The following table collects the Young's modulus, density, mean nearest-neighbour distance and Debye temperature for 12 crystals that contain aluminium. Every entry comes from a calculation with PBEsol in the unnamed code.

| crystal | structure | Young's modulus (GPa) | density (g/cm³) | mean nearest-neighbour distance (Å) | elastic Debye temperature (K) |
|---|---|---|---|---|---|
| Sc2AlN3 | P4/mmm | 406.7 | 4.3 | 2.12 | 955.0 |
| Al2GaInCu4O8 | C2/m | 167.2 | 5.8 | 1.88 | 492.3 |
| AlFe2Sn | R-3m | 244.8 | 8.2 | 2.49 | 481.7 |
| Al5Ni | C2/m | 119.1 | 3.7 | 2.70 | 478.8 |
| Sc2AlIn3N6 | Cm | 142.3 | 5.4 | 2.02 | 435.9 |
| Al2CuRh | C2/m | 158.1 | 6.8 | 2.56 | 415.3 |
| Ta2Al5Ag | P4/mmm | 189.0 | 7.8 | 2.75 | 405.6 |
| TiAlIrW | F-43m | 226.0 | 12.9 | 2.66 | 351.1 |
| Al3InSbAsP2 | Pmm2 | 90.9 | 3.9 | 2.45 | 346.2 |
| Zn2AlAgSe4 | I-42m | 62.9 | 5.2 | 2.44 | 249.2 |
| Al2GaInSb4 | P-4m2 | 68.8 | 5.0 | 2.68 | 247.9 |
| SrAl3Ge3Pb2H3 | R3 | 41.2 | 6.0 | 2.11 | 201.2 |

Reading down the Debye temperature column, Sc2AlN3 has the highest value at 955.0 K, and SrAl3Ge3Pb2H3 has the lowest at 201.2 K. Comparing the columns, crystals with a higher Young's modulus mostly have a higher Debye temperature as well. A departure from this is found for TiAlIrW and Al5Ni. Although the Young's modulus of TiAlIrW is higher (226.0 GPa versus 119.1 GPa), its Debye temperature is lower (351.1 K versus 478.8 K). Likewise, compare Ta2Al5Ag with Sc2AlIn3N6. Although Ta2Al5Ag has the higher Young's modulus of the two (189.0 GPa against 142.3 GPa), its Debye temperature is lower (405.6 K against 435.9 K).